### Table of crystals that contain antimony with density and volume per atom

The table below lists the density and volume per atom of 11 crystals that contain antimony, all calculated with LDA in VASP 6.6.1.

| crystal | structure | density (g/cm³) | volume per atom (Å³) |
|---|---|---|---|
| GaInSb2 | P3m1 | 5.8 | 30.706 |
| Ta6SnSb | F4_132 | 15.5 | 17.791 |
| MgSnSb2 | R3m | 4.8 | 33.485 |
| LaMn2BiSb | P3m1 | 7.9 | 24.422 |
| W3Sb7 | Im-3m | 10.8 | 21.536 |
| In2Au2PdSb | P-4m2 | 10.9 | 21.627 |
| TiSb | NiAs type | 6.8 | 20.830 |
| LiAuSb | P4/nmm | 8.5 | 21.132 |
| Ge2Sb2SeS4 | Cm | 4.9 | 22.439 |
| Al2InSbAs4 | Pm | 4.8 | 25.450 |
| ScSbTe3 | P2/m | 6.2 | 29.570 |

As a rough rule, crystals with a higher density here tend to have a smaller volume per atom, though not in every case. In2Au2PdSb and TiSb go against the trend. The density is higher for In2Au2PdSb (10.9 g/cm³ versus 6.8 g/cm³), but the volume per atom of In2Au2PdSb (21.627 Å³) is larger than that of TiSb (20.830 Å³). Compared with TiSb, the crystal In2Au2PdSb has more volume per atom but also heavier atoms, 141.96 u against 84.81 u on average. Since density is mean atomic mass over volume per atom, the heavier atoms make In2Au2PdSb the denser one. In this set, MgSnSb2 has the largest volume per atom, 33.485 Å³, and Ta6SnSb the smallest, 17.791 Å³.